Minimum direct gap, ionisation energy and electron affinity computed for films with (001) faces

Using GPAW 26.7.0 at the r2SCAN+D3(BJ) level, we obtain the minimum direct gap, ionisation energy and electron affinity for 6 films with (001) faces. The table below summarizes them. The crystal structures used here come from an earlier relaxation with PBE.

| crystal | crystal structure | film | minimum direct gap (eV) | ionisation energy (eV) | electron affinity (eV) |
|---|---|---|---|---|---|
| GeO2(001) | Pbcn | 9.7 Å | 2.802 | 7.927 | 5.158 |
| GaN(001) | rock salt | 10.7 Å | 1.883 | 4.887 | 4.738 |
| Hg(001) | bcc | 3.8 Å | 2.726 | 5.560 | 3.293 |
| Li2InCuP2(001) | – | 7 Å, Li at the surface | 0.996 | 3.521 | 2.554 |
| Na2InCuP2(001) | – | 7 Å, Na at the surface | 0.463 | 2.252 | 1.790 |
| Li2CO3(001) | C2/c | 11.5 Å | 5.910 | 6.420 | 0.654 |

On the whole, the ionisation energy grows with the minimum direct gap, although the trend admits exceptions. Li2CO3(001) and GeO2(001) depart from the trend. With a minimum direct gap of 5.910 eV, Li2CO3(001) exceeds GeO2(001) (2.802 eV), yet the ionisation energy of Li2CO3(001), 6.420 eV, is lower than that of GeO2(001), 7.927 eV. Li2CO3(001) shows the largest minimum direct gap in the table (5.910 eV), while Na2InCuP2(001) shows the smallest (0.463 eV).